Computed longitudinal speed of sound, Young's modulus and transverse speed of sound of crystals of space group P-1

For 11 crystals of space group P-1, the longitudinal speed of sound, Young's modulus and transverse speed of sound given here were computed with PET-OMAD-S, using UPET.

| crystal | longitudinal speed of sound (km/s) | Young's modulus (GPa) | transverse speed of sound (km/s) |
|---|---|---|---|
| Si4GeC | 7.8 | 167 | 4.523 |
| V2AlGaO8 | 7.6 | 221 | 4.285 |
| TaNbRe2Si8 | 6.6 | 345 | 4.009 |
| ScV2GaO8 | 6.6 | 150 | 3.494 |
| TaVS5 | 4.6 | 98 | 2.838 |
| RuSb4 | 4.3 | 112 | 2.378 |
| V4AgBiO12 | 4.1 | 63 | 2.399 |
| RhSb2Se8 | 3.4 | 53 | 1.780 |
| ZrHfPb4 | 2.9 | 56 | 1.283 |
| La3SiI5 | 1.9 | 14 | 1.010 |
| Tl2SnSe3 | 1.8 | 15 | 0.868 |

The Young's modulus and the longitudinal speed of sound move largely in step, and a higher longitudinal speed of sound is found mostly among the crystals whose Young's modulus is higher. Not every pair follows it, however. For TaNbRe2Si8 the Young's modulus is 345 GPa and for Si4GeC it is 167 GPa, so TaNbRe2Si8 has the higher Young's modulus, but its longitudinal speed of sound of 6.6 km/s is lower than the 7.8 km/s found for Si4GeC. No crystal here exceeds TaNbRe2Si8 in Young's modulus, and none falls below La3SiI5, whose value of 14 GPa compares with 345 GPa for TaNbRe2Si8. Calculations of this kind do not show whether all of these crystals can actually be made, and some of them exist only on paper.